The table below lists the minimum direct gap and electron affinity of 16 films that contain fluorine, calculated with HSE06@PBE in GPAW 26.7.0. The crystal structures had been relaxed with LDA before these calculations.

| crystal | crystal structure | film | minimum direct gap (eV) | electron affinity (eV) |
|---|---|---|---|---|
| Cs2ZrF6(10-10) | P-3m1 | 10.7 Å | 8.494 | 0.535 |
| RbGaHF3(100) | – | 7 Å, H at the surface | 8.043 | 0.811 |
| CaF2(311) | fluorite | 9.7 Å | 7.978 | 1.256 |
| Sr2CaF6(11-20) | P-3m1 | 3.9 Å | 7.899 | 0.968 |
| NaF(001) | rock salt | 4.5 Å | 7.692 | 0.929 |
| SrF2(110) | fluorite | 12.0 Å | 7.533 | 0.743 |
| RbGaF4(100) | I-4m2 | 7.4 Å | 7.470 | 3.052 |
| MgZnF4(100) | Cmmm | 12.9 Å | 7.222 | 3.804 |
| RbF(001) | rock salt | 16.4 Å | 6.930 | 0.625 |
| RbGaClF3(100) | – | 7 Å, Cl at the surface | 6.876 | 2.393 |
| CaHfO2F2(11-20) | R3m | 7.3 Å | 6.300 | 1.006 |
| RbGaBrF3(100) | – | 7 Å, Br at the surface | 5.492 | 2.330 |
| CdF2(110) | fluorite | 7.5 Å | 5.373 | 3.841 |
| PbClF(100) | P4/nmm | 8.0 Å | 4.899 | 2.505 |
| ZnHgF4(100) | – | 10 Å, F at the surface | 3.748 | 5.797 |
| Zn3Hg3Cl2F10(100) | – | 10 Å, Cl at the surface | 2.015 | 5.929 |

On the whole, the electron affinity runs against the minimum direct gap: where the minimum direct gap is larger, the electron affinity is usually smaller. An exception is CaF2(311): its minimum direct gap (7.978 eV) is larger than that of RbF(001) (6.930 eV), yet its electron affinity (1.256 eV) is larger than that of RbF(001) (0.625 eV). For SrF2(110) the minimum direct gap is 7.533 eV, and for RbGaF4(100) it is 7.470 eV, so the two are close. Their electron affinities, however, are 0.743 eV and 3.052 eV. The electron affinity ranges from 0.535 eV for Cs2ZrF6(10-10) to 5.929 eV for Zn3Hg3Cl2F10(100). A mean electron affinity of 5.177 eV is found for the 3 crystals that contain zinc, compared with 1.615 eV for the remainder.